## On the density, mean nearest-neighbour distance and density of states near the Fermi level of crystals of two elements

Calculations with r2SCAN+SOC in the unnamed plane-wave code yield the density, mean nearest-neighbour distance and density of states near the Fermi level of 6 crystals of two elements, which the table collects.

| crystal | density (g/cm³) | mean nearest-neighbour distance (Å) | DOS within 0.2 eV of the Fermi level (states/eV per atom) |
|---|---|---|---|
| Ti3N (P6_322) | 4.7 | 2.0673 | 0.475 |
| CuMo (P4/mmm) | 9.8 | 2.5721 | 0.678 |
| Th3Na (Cu3Au type) | 9.3 | 3.5656 | 1.286 |
| V5Ru (Cmmm) | 7.5 | 2.5521 | 0.961 |
| Nb3Sn (Pm-3n) | 8.8 | 2.7305 | 1.385 |
| V3Mo2 (R-3m) | 8.1 | 2.5965 | 0.823 |

With 9.8 g/cm³, CuMo has the highest density of all, while the density of Ti3N, 4.7 g/cm³, is the lowest in the table. In most cases, where the density is higher, the mean nearest-neighbour distance is larger too. CuMo and Nb3Sn go against this tendency: CuMo has the higher density of the two (9.8 g/cm³ against 8.8 g/cm³), yet its mean nearest-neighbour distance, 2.5721 Å, is smaller than that of Nb3Sn, 2.7305 Å.